**Density and volume per atom calculated for elemental crystals**

We calculated the density and volume per atom of 10 elemental crystals with PW91 in VASP. The table gives the values.

```
crystal	density (g/cm³)	volume per atom (Å³)
Ni (fcc)	8.94	10.9
Os (hcp)	21.91	14.4
W (bcc)	18.79	16.2
Ag (fcc)	10.07	17.8
As (Pm-3m)	6.10	20.4
Hf (hcp)	13.24	22.4
Zr (bcc)	6.68	22.7
Mg (bcc)	1.78	22.7
Te (R-3m)	6.43	33.0
Ca (bcc)	1.59	41.9
```

Across the table, the density was generally lower for crystals whose volume per atom was larger. W did not follow this tendency. Its volume per atom was larger than that of Ni (16.2 Å³ against 10.9 Å³), yet its density was higher, at 18.79 g/cm³ against 8.94 g/cm³. Although W had the larger volume per atom, it was the denser of the two because its atoms were heavier on average, at 184 u against 59 u for Ni. PW91 usually gives volumes slightly larger than measured, and so densities slightly too low.